The table below collects the minimum direct gaps for 15 crystals that contain mercury, computed with B3LYP in PySCF. One thing to keep in mind is that the structures were relaxed beforehand with a different method, PBEsol. Mean atomic mass is different: there is no calculation behind it, just the chemical formula.

```
crystal     structure  mean atomic mass (u)  minimum direct gap (eV)
HgTe         wurtzite                164.09                     0.50
CdHg2Te3         Imm2                149.40                     0.77
HgCdTe2         P-4m2                142.05                     0.87
HgCdTe2           R3m                142.05                     0.71
HgCdTe2          P3m1                142.05                     0.81
Cd2HgTe3         P3m1                134.70                     1.21
CdHg2Se3         Imm2                125.08                     0.35
HgCdSe2         P-4m2                117.74                     0.79
HgCdSe2          P3m1                117.74                     0.79
Zn2HgTe2Se       P3m1                110.92                     0.82
Cd2HgSe3         P3m1                110.39                     0.99
CdHgSeS          P3m1                106.01                     1.00
CdHgS2           P3m1                 94.28                     1.36
CdHgS2          P-4m2                 94.28                     1.43
Cd2HgS3          P3m1                 86.93                     1.57
```

On the whole, minimum direct gap and mean atomic mass pull in opposite directions, in the sense that crystals whose minimum direct gap is larger mostly have a lower mean atomic mass. Not every pair fits. With 1.21 eV, Cd2HgTe3 has a larger minimum direct gap than Zn2HgTe2Se (0.82 eV), and still its mean atomic mass of 134.70 u is higher than that of Zn2HgTe2Se, 110.92 u. Next, HgCdTe2 (P-4m2) and HgCdSe2 (P-4m2) give us one more exception. Even though HgCdTe2 (P-4m2) has the larger minimum direct gap (0.87 eV, compared with 0.79 eV for HgCdSe2 (P-4m2)), the mean atomic mass of HgCdTe2 (P-4m2) is higher, at 142.05 u against 117.74 u. Averaging the minimum direct gap over the 4 crystals that contain sulfur gives 1.34 eV. Over the others it gives 0.78 eV.